### Table of crystals of four elements with their formation energy, minimum direct gap, mean nearest-neighbour distance and density

Below you'll find formation energy, minimum direct gap, mean nearest-neighbour distance and density for 13 crystals of four elements. These are calculated values (PBE, run in VASP 6.6.1).

| crystal | structure | formation energy (eV/atom) | minimum direct gap (eV) | mean nearest-neighbour distance (Å) | density (g/cm³) |
|---|---|---|---|---|---|
| Ga3InB4O12 | R32 | −2.0701 | 2.6 | 1.516 | 4.750 |
| Mg2ScGa3O8 | Cm | −2.3520 | 2.5 | 1.970 | 4.508 |
| KTi2BiO6 | P4/mmm | −2.4000 | 2.2 | 2.113 | 6.008 |
| RbBiP2Se6 | P2_1 | −0.4149 | 1.9 | 2.404 | 4.504 |
| Cs2ZnSnBr6 | I4/m | −1.3030 | 1.9 | 2.947 | 4.342 |
| NbGaPb2O6 | P4/mmm | −1.8546 | 1.3 | 2.132 | 8.600 |
| LaSc2SbO6 | R32 | −2.8525 | 1.2 | 2.143 | 5.550 |
| Sc8AlGaN10 | R-3m | −1.6093 | 1.1 | 2.220 | 4.474 |
| Sr2SnPbO6 | I4/m | −1.9490 | 0.7 | 2.203 | 6.806 |
| Cu6TeSCl2 | C2 | −0.1421 | 0.7 | 2.321 | 5.429 |
| Li4CuAgP2 | R3m | −0.4755 | 0.7 | 2.524 | 4.077 |
| Hg2Pb2Se3S | Pm | −0.3206 | 0.5 | 2.735 | 7.462 |
| GaTlTeSe | Fmmm | −0.4571 | 0.5 | 2.750 | 6.596 |

Crystals with a higher formation energy mostly have a larger mean nearest-neighbour distance as well, though not in every case. Cu6TeSCl2 and Cs2ZnSnBr6 go against it. The formation energy of Cu6TeSCl2 is higher than that of Cs2ZnSnBr6 (−0.1421 eV/atom and −1.3030 eV/atom), but the mean nearest-neighbour distance of Cu6TeSCl2 is smaller: 2.321 Å compared with 2.947 Å. At the top end for mean nearest-neighbour distance is Cs2ZnSnBr6 with 2.947 Å. At the bottom is Ga3InB4O12 with 1.516 Å.